### Computed densities of states near the Fermi level, crystals of space group Cmmm

The table lists densities of states near the Fermi level for 11 crystals of space group Cmmm, calculated with rSCAN in GPAW. These calculations use structures previously relaxed with r2SCAN. The atomic mass column is taken from the formula and was not calculated.

\begin{tabular}{lrr}
\hline
crystal & mean atomic mass (u) & DOS within 0.2 eV of the Fermi level (states/eV per atom) \\
\hline
NbAl6Mo & 43.84 & 0.365 \\
NbAl6W & 54.83 & 0.353 \\
NbAl & 59.94 & 0.410 \\
AlMo & 61.47 & 0.540 \\
WMoSi4 & 65.36 & 0.070 \\
TaAl & 103.97 & 0.367 \\
TaNb3W4 & 149.38 & 0.674 \\
CuPt3 & 162.20 & 0.790 \\
Pt3Rh & 172.04 & 1.791 \\
PdPt3 & 172.91 & 1.796 \\
TaW & 182.39 & 0.750 \\
\hline
\end{tabular}

The density of states near the Fermi level ranges from 0.070 states/eV per atom for WMoSi4 to 1.796 states/eV per atom for PdPt3. Where the mean atomic mass is higher, the density of states near the Fermi level is higher in most cases.

Not every pair follows this. For WMoSi4 the mean atomic mass is 65.36 u, for NbAl6Mo it is 43.84 u, yet the density of states near the Fermi level of WMoSi4, at 0.070 states/eV per atom, is lower than the 0.365 states/eV per atom of NbAl6Mo. Averaged over the 3 crystals that contain platinum, the density of states near the Fermi level is 1.459 states/eV per atom, against 0.441 states/eV per atom for the remaining ones.